### Data set: minimum optical phonon frequency, Debye temperature and shear modulus of crystals of two elements

The table below collects the minimum optical phonon frequency, Debye temperature and shear modulus for 9 crystals of two elements. Every value comes from a MACE-MPA-0+D3(BJ) calculation carried out in MACE 0.3.16.

<table>
<tr><th>crystal</th><th>structure</th><th>min. optical phonon at Γ (cm⁻¹)</th><th>elastic Debye temperature (K)</th><th>shear modulus (GPa)</th></tr>
<tr><td>InSb</td><td>wurtzite</td><td>32.2</td><td>181</td><td>17.6</td></tr>
<tr><td>ZnTe</td><td>wurtzite</td><td>36.7</td><td>204</td><td>19.6</td></tr>
<tr><td>GaSb</td><td>wurtzite</td><td>45.0</td><td>239</td><td>27.0</td></tr>
<tr><td>ZnS</td><td>wurtzite</td><td>67.7</td><td>336</td><td>30.4</td></tr>
<tr><td>GaAs</td><td>wurtzite</td><td>67.7</td><td>301</td><td>34.7</td></tr>
<tr><td>ZnO</td><td>wurtzite</td><td>91.2</td><td>387</td><td>39.0</td></tr>
<tr><td>SnO2</td><td>rutile</td><td>99.1</td><td>512</td><td>85.5</td></tr>
<tr><td>GaN</td><td>wurtzite</td><td>133.7</td><td>595</td><td>100.3</td></tr>
<tr><td>HfO2</td><td>rutile</td><td>98.0</td><td>478</td><td>103.6</td></tr>
</table>

The minimum optical phonon frequency ranges from 32.2 cm⁻¹ for InSb up to 133.7 cm⁻¹ for GaN. The minimum optical phonon frequencies and Debye temperatures in the table broadly rise together, so that a crystal with a higher minimum optical phonon frequency usually also has a higher Debye temperature. Taken together, the 3 crystals in the table that contain oxygen reach a mean minimum optical phonon frequency of 96.1 cm⁻¹, while the others average 63.8 cm⁻¹.